### Computed values of Debye temperature, volume per atom and Poisson's ratio for crystals of space group P4/mmm

For 9 crystals of space group P4/mmm, the Debye temperature, volume per atom and Poisson's ratio were calculated with SevenNet-l3i5 using SevenNet 0.13.0. The results are collected in the following table.

| crystal | elastic Debye temperature (K) | volume per atom (Å³) | Poisson's ratio |
|---|---|---|---|
| TiVN2 | 616.1 | 9.3 | 0.3600 |
| La3Al2RuO9 | 460.7 | 11.7 | 0.3417 |
| Ca2Ti2O5 | 578.3 | 12.3 | 0.2935 |
| TiAlCo2 | 435.9 | 12.5 | 0.3615 |
| Co2RuMo | 417.4 | 12.5 | 0.3527 |
| LiZnCu2 | 309.4 | 12.8 | 0.3426 |
| TaCo2Ir | 300.3 | 13.3 | 0.3685 |
| AgPt | 209.7 | 16.8 | 0.3856 |
| Mg4GeSn | 251.2 | 24.2 | 0.3470 |

The highest Debye temperature in the table belongs to TiVN2, at 616.1 K. The lowest belongs to AgPt, at 209.7 K. There is a general tendency for the Debye temperature to be lower in crystals whose volume per atom is larger. The tendency does not hold for Ca2Ti2O5 and La3Al2RuO9. Although the volume per atom of Ca2Ti2O5 is larger (12.3 Å³, compared with 11.7 Å³), its Debye temperature of 578.3 K is higher than the 460.7 K of La3Al2RuO9. Of the crystals in the table, 3 contain titanium. Their mean Debye temperature is 543.4 K, while that of the other crystals is 324.8 K.